## Electron affinity and minimum direct gap of films with (001) faces

For 12 films with (001) faces, the electron affinity and minimum direct gap were calculated with PBE0@PBE using GPAW, and the results are collected in the table below. The crystal structures were relaxed beforehand with r2SCAN, a different method from the one used for the values here.

| crystal | crystal structure | film | electron affinity (eV) | minimum direct gap (eV) |
|---|---|---|---|---|
| MgO(001) | rock salt | 10.5 Å | 0.98 | 5.9 |
| LiH(001) | rock salt | 10.1 Å | 1.18 | 4.4 |
| C(001) | Ia-3 | 8.9 Å, H-capped | 0.47 | 3.9 |
| YNbO4(001) | P2/c | 7.9 Å | 2.41 | 6.4 |
| BaSe(001) | rock salt | 6.7 Å | 1.43 | 3.7 |
| LaLuO3(001) | P2_1/m | 13.3 Å | 0.75 | 5.0 |
| AgCl(001) | rock salt | 5.5 Å | 3.72 | 4.6 |
| HfO2(001) | rutile | 8.0 Å | 1.30 | 5.6 |
| SiO2(001) | P4_12_12 | 8.9 Å | 3.40 | 6.4 |
| Hf2N2O(001) | C2/c | 4.8 Å | 1.51 | 2.6 |
| KHgS(001) | C2/m | 14.2 Å | 1.47 | 2.6 |
| SiGeO4(001) | P-42_1m | 16.8 Å | 4.38 | 3.7 |

A mean minimum direct gap of 5.1 eV is found for the 7 crystals that contain oxygen, and one of 3.8 eV for those that do not. No clear relationship between the electron affinity and the minimum direct gap emerges from this table.